### Crystals of two elements: density and net spin moment per atom

Quantum ESPRESSO 7.5 was used with PBE to calculate density and net spin moment per atom. The calculations cover 10 crystals of two elements. The table below gives the results.

```
crystal  structure  density (g/cm³)  net moment per atom (μB)
Co2Pd    CdI2 type            9.852                      1.28
FeMo2         Fmmm            9.480                      0.71
FeNi7        Fm-3m            8.817                      0.90
Fe3Mo        Fm-3m            8.733                      1.50
FeCo3        P-3m1            8.695                      1.84
FeCo3       P4/mmm            8.621                      1.90
FeCo          Imma            8.309                      2.23
Mn2Sn     P6_3/mmc            7.747                      2.11
Co7Si4       P-6m2            6.996                      0.22
V3O4         Fd-3m            4.792                      0.30
```

The highest density in the table is that of Co2Pd, 9.852 g/cm³. The lowest is that of V3O4, 4.792 g/cm³. In this table, the net spin moment per atom and the density show no clear relation. Averaged over the 6 crystals that contain iron, the density is 8.776 g/cm³. Averaged over the others, it is 7.347 g/cm³.